### Calculated maximum zone-centre phonon frequency without LO shift, mean nearest-neighbour distance and minimum optical phonon frequency, crystals that contain vanadium

I computed maximum zone-centre phonon frequency without LO shift, mean nearest-neighbour distance and minimum optical phonon frequency for 7 crystals that contain vanadium with LDA, using SIESTA. The results are in the table. I took the mean atomic mass from the formula, not from the calculations.

| crystal | max. phonon at Γ, no LO shift (cm⁻¹) | mean atomic mass (u) | mean nearest-neighbour distance (Å) | min. optical phonon at Γ (cm⁻¹) |
|---|---|---|---|---|
| VAlFe2 (Heusler) | 398 | 47 | 2.42 | 240.5 |
| VAl2 (P6/mmm) | 422 | 35 | 2.53 | -27.0 |
| VB2 (P6/mmm) | 967 | 24 | 1.90 | 488.3 |
| VSi (Cmmm) | 439 | 40 | 2.45 | -60.0 |
| TiV2 (cubic Laves) | 346 | 50 | 2.60 | -108.9 |
| TaV3C4 (P-6m2) | 796 | 48 | 2.00 | 157.1 |
| VSbC2 (R3m) | 727 | 49 | 1.99 | 95.7 |

The minimum optical phonon frequency is highest for VB2, with 488.3 cm⁻¹, and lowest for TiV2, with -108.9 cm⁻¹. Crystals with a higher minimum optical phonon frequency mostly have a smaller mean nearest-neighbour distance. One exception: VAlFe2 has a higher minimum optical phonon frequency than VSbC2, 240.5 cm⁻¹ against 95.7 cm⁻¹, but its mean nearest-neighbour distance is larger, 2.42 Å against 1.99 Å.

In this table I list a negative frequency where the mode is imaginary. An imaginary mode means the structure is not stable in this form.